This table collects calculated effective electron mass and minimum direct gap for 8 crystals that contain selenium, obtained with r2SCAN in the unnamed plane-wave code.

| crystal | electron mass (mₑ) | minimum direct gap (eV) |
|---|---|---|
| Ca6SeS5 (P-62m) | 0.51 | 3.176 |
| Ca2CdSe2F2 (P-4m2) | 0.30 | 2.537 |
| ZnCu2SiSeS3 (Cm) | 0.21 | 1.440 |
| Mg5Hg2Te6Se (Imm2) | 0.17 | 1.657 |
| Zn3CdSe2S2 (R3m) | 0.15 | 1.792 |
| Cd2SeS (R3m) | 0.12 | 1.176 |
| AlAgHg2Se4 (I-42m) | 0.06 | 0.428 |
| Cd4HgTe3Se2 (R3m) | 0.05 | 0.341 |

As a tendency, the effective electron mass increases with the minimum direct gap. An exception appears when Zn3CdSe2S2 is compared with ZnCu2SiSeS3. With a minimum direct gap of 1.792 eV against 1.440 eV, Zn3CdSe2S2 has the larger minimum direct gap, while its effective electron mass (0.15 mₑ) is smaller than that of ZnCu2SiSeS3 (0.21 mₑ). The largest minimum direct gap in the table belongs to Ca6SeS5, at 3.176 eV, and the smallest to Cd4HgTe3Se2, at 0.341 eV.